### Ionisation energy, electron affinity and minimum direct gap for a set of films that contain oxygen

The ionisation energy, electron affinity and minimum direct gap given below were computed for 8 films that contain oxygen at the HSE06 level, with VASP 6.6.1 used for all runs. Prior to these calculations, the geometries were relaxed using another method, LDA.

| crystal | crystal structure | film | ionisation energy (eV) | electron affinity (eV) | minimum direct gap (eV) |
|---|---|---|---|---|---|
| BaBiClO2(100) | Cmcm | 8.7 Å | 5.3 | 2.8 | 2.5 |
| CuBiSeO(100) | P4/nmm | 3.9 Å | 4.2 | 3.0 | 1.4 |
| ScInCu2O4(11-20) | P-3m1 | 8.1 Å | 4.9 | 3.2 | 1.8 |
| TiO2(010) | Pnma | 9.2 Å | 8.4 | 3.7 | 4.8 |
| SiO2(001) | P4_12_12 | 5.2 Å | 9.0 | 3.9 | 5.1 |
| InGaZnO4(11-20) | R3m | 8.2 Å | 7.1 | 4.0 | 3.3 |
| CdO(110) | zinc blende | 3.5 Å | 6.5 | 4.3 | 2.2 |
| GeO2(0001) | P3_121 | 5.6 Å | 9.1 | 5.5 | 3.7 |

A higher ionisation energy mostly goes together with a larger electron affinity in this table. Exceptions exist, such as TiO2(010) compared with CdO(110). The ionisation energy of TiO2(010) (8.4 eV) is higher than that of CdO(110) (6.5 eV), but its electron affinity (3.7 eV) is smaller than 4.3 eV.